Maximum atomic spin moment and distance to the site's neighbours of point defects in crystals that contain sulfur, computed values

For 10 point defects in crystals that contain sulfur, the maximum atomic spin moment and distance to the site's neighbours given here were obtained from PBE+D3(BJ) calculations carried out with the unnamed code.

| crystal | crystal structure | defect | max. spin moment of an atom (μB) | mean distance to neighbours (Å) |
|---|---|---|---|---|
| Ta2NiS5 | Cmcm | 12.5% La | 0.03 | 2.8606 |
| WMoSe2S2 | P-6m2 | F-doped, cell of 24 atoms | 0.22 | 2.2912 |
| V2W2SeS7 | Pm | Fe-doped, cell of 24 atoms | 0.50 | 2.3064 |
| VWSeS3 | P3m1 | Te-doped, cell of 24 atoms | 0.63 | 2.6735 |
| NbWS4 | P-6m2 | V-doped, cell of 24 atoms | 0.63 | 2.3733 |
| ZrVS4 | P-6m2 | P-doped, +1% biaxial strain in the (0001) plane, cell of 24 atoms | 0.77 | 2.5579 |
| VMo3S8 | Imm2 | Sc-doped, cell of 24 atoms | 0.09 | 2.4798 |
| NbVW2S8 | Pmm2 | P-doped, cell of 24 atoms | 0.71 | 2.4274 |
| SnS2 | CdI2 type | 5.56% P, −1.6% biaxial strain in the (0001) plane | 0.27 | 2.5728 |
| WMo3Se3S5 | Pm | Fe-doped, cell of 24 atoms | 1.75 | 2.3560 |

No evident connection between the maximum atomic spin moment and the distance to the site's neighbours emerges from these data. The 6 crystals that contain tungsten have a mean distance to the site's neighbours of 2.4046 Å, while the remaining ones average 2.6178 Å.